### Mean nearest-neighbour distance and formation energy for a set of crystals of space group P4/mmm

Below are the calculated mean nearest-neighbour distance and formation energy of 11 crystals of space group P4/mmm. All values were obtained with r2SCAN in VASP.

\begin{tabular}{lrr}
\hline
crystal & mean nearest-neighbour distance (Å) & formation energy (eV/atom) \\
\hline
LuYMg6 & 3.254 & -0.0494 \\
MnNi6Sn & 2.522 & -0.1618 \\
AlGeAsSe & 2.691 & -0.2063 \\
LiSbS2 & 2.628 & -0.7238 \\
Mg2SnPBr3 & 2.809 & -0.9750 \\
HfNb2N3 & 2.197 & -1.4416 \\
YTi2S4I & 2.474 & -1.5212 \\
HfGeSO2 & 2.284 & -1.8759 \\
Ba2VInO6 & 2.134 & -2.6520 \\
RbHf2AlO6 & 2.021 & -3.2117 \\
BaSrHf2O6 & 2.229 & -3.7367 \\
\hline
\end{tabular}

As a rule, though with exceptions, the crystals with a higher formation energy also have a larger mean nearest-neighbour distance. MnNi6Sn and Mg2SnPBr3 run against this tendency: MnNi6Sn has the higher formation energy (-0.1618 eV/atom against -0.9750 eV/atom), yet its mean nearest-neighbour distance is smaller (2.522 Å against 2.809 Å). LuYMg6 shows the largest mean nearest-neighbour distance, 3.254 Å, while RbHf2AlO6 shows the smallest mean nearest-neighbour distance, 2.021 Å.